For 7 crystals that contain phosphorus I calculated band gaps with mBJ. The runs were done in VASP 6.6.1, and the results are in the table. All calculations use structures relaxed previously with r2SCAN. Mean atomic mass is fixed by composition and is listed for reference, not as a result.

```
crystal           mean atomic mass (u)  band gap (eV)
TaNbAsP (Pm)                        95           0.00
In8Sb3As2P3 (Pm)                    95           0.20
Al3SbAsP (P3m1)                     51           1.15
AlInAsP (Pm)                        62           1.77
Al2Ga4P5N (C2)                      42           1.83
K4CdP2 (R-3m)                       47           2.22
Mg2GeSnP4 (I-4)                     45           2.32
```

Of all entries, Mg2GeSnP4 has the largest band gap, at 2.32 eV. TaNbAsP has the smallest, at 0.00 eV. Crystals with a larger band gap tend to have a lower mean atomic mass, though not without exceptions.

AlInAsP goes against this: its band gap is larger than that of Al3SbAsP (1.77 eV against 1.15 eV), yet its mean atomic mass is higher (62 u against 51 u). Splitting the table, the 4 crystals that contain arsenic average 0.78 eV in band gap, against 2.12 eV for all others.